**The lattice parameter c and formation energy of crystals of space group P4/mmm that contain nitrogen**

The table covers 9 crystals of space group P4/mmm that contain nitrogen. Its columns give the lattice parameter c and formation energy. Every value comes from a calculation with PW91 in Quantum ESPRESSO 7.5.

```json
[
  {"crystal": "YAlN2", "c (Å)": 4.59, "formation energy (eV/atom)": -1.07},
  {"crystal": "ZrHfCN", "c (Å)": 4.62, "formation energy (eV/atom)": -1.43},
  {"crystal": "HfTiCN", "c (Å)": 4.50, "formation energy (eV/atom)": -1.40},
  {"crystal": "La2PN", "c (Å)": 5.75, "formation energy (eV/atom)": -1.21},
  {"crystal": "YScN2", "c (Å)": 4.72, "formation energy (eV/atom)": -1.80},
  {"crystal": "HfTaCN", "c (Å)": 4.54, "formation energy (eV/atom)": -1.17},
  {"crystal": "Y2PN", "c (Å)": 5.36, "formation energy (eV/atom)": -1.41},
  {"crystal": "ZrHfN2", "c (Å)": 4.57, "formation energy (eV/atom)": -1.79},
  {"crystal": "YGaN2", "c (Å)": 4.66, "formation energy (eV/atom)": -0.67}
]
```

No clear trend links the formation energy to the lattice parameter c in these crystals. Split the table in two. The 4 crystals that contain hafnium average 4.56 Å in lattice parameter c. The others average 5.02 Å. In lattice parameter c, La2PN leads the table with 5.75 Å. HfTiCN comes last with 4.50 Å. With 4.62 Å and 4.66 Å, the lattice parameter c of ZrHfCN and YGaN2 is nearly the same. The formation energy of ZrHfCN is -1.43 eV/atom, that of YGaN2 is -0.67 eV/atom.

Whether all of these crystals can be made is not shown by such calculations. Some have never been more than hypothetical.